# Computed formation energies for a set of crystals that contain zirconium

For 20 crystals that contain zirconium, the formation energies were calculated with PBE using GPAW 26.7.0. The results are given in the table below. The mean atomic mass column was determined from the composition alone and did not depend on the calculations.

| crystal | structure | formation energy (eV/atom) | mean atomic mass (u) |
|---|---|---|---|
| ZrSi3O8 | R3m | -2.779 | 25 |
| ZrTiO4 | Pmn2_1 | -3.169 | 34 |
| Mg2ZrSnO6 | P4/mmm | -1.996 | 35 |
| ZrTi5O6 | P-6 | -2.548 | 36 |
| ZrCoO3 | R3c | -2.248 | 40 |
| ZrO2 | P4_2/mnm | -3.412 | 41 |
| Sr2ZrMnO6 | P4/mmm | -2.711 | 42 |
| NaLaZr2O6 | Fm-3m | -3.071 | 44 |
| NaLaZr2O6 | P4/mmm | -3.159 | 44 |
| Zr5NbC3N3 | P3m1 | -1.307 | 52 |
| Zr3Nb3C2N4 | P4mm | -1.254 | 53 |
| ZrMoO2 | P-6 | -1.624 | 55 |
| LaZrFe4Si4 | C2/m | -0.584 | 57 |
| ZrSiGe2 | Cm | -0.135 | 66 |
| ZrRuSi | P-62m | -0.941 | 73 |
| ZrHfCN | P-6m2 | -1.220 | 74 |
| ZrHfCN | R3m | -1.400 | 74 |
| ZrHf2CN2 | C2/m | -1.519 | 81 |
| BaSrZr2Se6 | P-6m2 | -1.549 | 88 |
| ZrHfSn2Se8 | C2/m | -0.790 | 95 |

Of the crystals in the table, ZrSiGe2 had the highest formation energy (-0.135 eV/atom) and ZrO2 the lowest formation energy (-3.412 eV/atom). The formation energy tended to be higher where the mean atomic mass was higher, with some exceptions. For BaSrZr2Se6 and LaZrFe4Si4, the relation was reversed: BaSrZr2Se6 had the higher mean atomic mass (88 u, compared with 57 u), yet its formation energy (-1.549 eV/atom) was lower than that of LaZrFe4Si4 (-0.584 eV/atom). An additional deviation was observed between NaLaZr2O6 (P4/mmm) and Mg2ZrSnO6. Compared with Mg2ZrSnO6, NaLaZr2O6 (P4/mmm) showed a higher mean atomic mass (44 u against 35 u), while its formation energy was lower (-3.159 eV/atom against -1.996 eV/atom). Averaged over the 10 crystals that contain oxygen, the formation energy was -2.672 eV/atom, whereas the average over the rest was -1.070 eV/atom.

The calculations say nothing about whether each of these crystals can be prepared. Some have only been proposed in theory.